**Volume per atom and maximum atomic spin moment across crystals that contain titanium**

The table collects PBE results from VASP for the volume per atom and maximum atomic spin moment of 13 crystals that contain titanium.

| crystal | structure | volume per atom (Å³) | max. spin moment of an atom (μB) |
|---|---|---|---|
| Ti3Mn7Cr2 | P-3m1 | 12.63 | 2.0 |
| Hf2TiCr2Ge3 | Cmcm | 16.68 | 1.4 |
| La2ScTiO6 | R-3 | 13.05 | 0.7 |
| HfTiV2S8 | Cmm2 | 19.62 | 1.1 |
| HfTiV2Se8 | Cmm2 | 22.94 | 1.3 |
| Ti4FePb2 | I4/mcm | 19.82 | 0.2 |
| Ti4Co2Ge5 | Ibam | 14.72 | 0.0 |
| TiNiSi3 | Cmmm | 14.36 | 0.0 |
| Ti2MnC2 | P4/mbm | 9.53 | 0.3 |
| TiV2Co20Si6 | Fm-3m | 11.54 | 1.1 |
| Ti2Mn6B5 | R-3m | 10.09 | 0.0 |
| Ti2VWO8 | Pmmm | 10.81 | 1.3 |
| Ti2Ta2Co2C | I-4m2 | 13.53 | 0.1 |

The mean maximum atomic spin moment is 1.3 μB among the 3 crystals that contain hafnium and 0.6 μB among the others. The maximum atomic spin moment and the volume per atom show no clear relation in this table.

Compared with measurement, PBE usually gives slightly larger volumes and therefore slightly lower densities.